## Band gap and mean nearest-neighbour distance: results for sheets that contain chlorine

Here are the calculated band gap and mean nearest-neighbour distance of 20 sheets that contain chlorine. Method: PBEsol, run in Quantum ESPRESSO 7.5.

| crystal | band gap (eV) | mean nearest-neighbour distance (Å) |
|---|---|---|
| InCl | 2.6 | 2.7999 |
| ZrCl2 | 1.0 | 2.5746 |
| HgCl2 | 2.5 | 2.5090 |
| MgCl2 | 6.0 | 2.4981 |
| TiCdBr5Cl | 1.5 | 2.4844 |
| Sc4SiCl4O | 0.0 | 2.4633 |
| ZnCl2 | 4.6 | 2.4460 |
| NbAlAs2Cl2 | 0.1 | 2.4184 |
| Zr3Cl4F2 | 1.1 | 2.3890 |
| Cr2Br3Cl3 | 1.6 | 2.3832 |
| CoCl2 | 0.0 | 2.3827 |
| Sc4CCl4O | 0.0 | 2.3702 |
| TiRuCl6 | 0.9 | 2.3553 |
| VCl3 | 0.0 | 2.3484 |
| Sc4NCl4O | 0.0 | 2.3477 |
| VFeCl6 | 0.0 | 2.3308 |
| FeRuCl6 | 0.0 | 2.3294 |
| Zr3ClF5 | 1.4 | 2.2694 |
| CoRuCl6 | 0.0 | 2.2426 |
| WNCl | 0.0 | 2.1803 |

The mean nearest-neighbour distance and the band gap mostly go together: a larger mean nearest-neighbour distance usually means a larger band gap. Compare Sc4SiCl4O and Zr3ClF5. Sc4SiCl4O has a larger mean nearest-neighbour distance (2.4633 Å, against 2.2694 Å for Zr3ClF5), but a smaller band gap (0.0 eV, against 1.4 eV).